### A table of crystals that contain calcium with their effective electron mass, formation energy and volume per atom

Using GPAW 26.7.0 with PBE, the effective electron mass, formation energy and volume per atom were calculated for each of 8 crystals that contain calcium, and the table records the results.

\begin{tabular}{lrrrr}
\hline
crystal & structure & electron mass (mₑ) & formation energy (eV/atom) & volume per atom (Å³) \\
\hline
CaMgF4 & Cmc2\_1 & 0.603 & -3.651 & 13.0 \\
SrCaSn2O6 & P4/mmm & 0.193 & -2.115 & 13.6 \\
CaZn3O4 & Amm2 & 0.234 & -1.711 & 14.2 \\
BaCaHf2O6 & Fm-3m & 0.506 & -3.234 & 14.5 \\
Ca2LaTaO6 & I4/m & 0.456 & -2.964 & 14.8 \\
CaSnBi2O6 & R-3 & 0.586 & -1.690 & 15.6 \\
CaMgNCl & I-4m2 & 0.225 & -1.104 & 17.6 \\
CaMg2BiP & P3m1 & 0.124 & -0.709 & 26.0 \\
\hline
\end{tabular}

In this set, the volume per atom ranged from 13.0 Å³ for CaMgF4 to 26.0 Å³ for CaMg2BiP. When the crystals were compared by volume per atom and by formation energy, a larger volume per atom was mostly matched by a higher formation energy. One exception was BaCaHf2O6. Its volume per atom of 14.5 Å³ was larger than the 13.6 Å³ of SrCaSn2O6, but its formation energy of −3.234 eV/atom was lower than the −2.115 eV/atom of SrCaSn2O6. Averaged over the 5 crystals that contain oxygen, the volume per atom was 14.5 Å³. The remaining crystals averaged 18.9 Å³.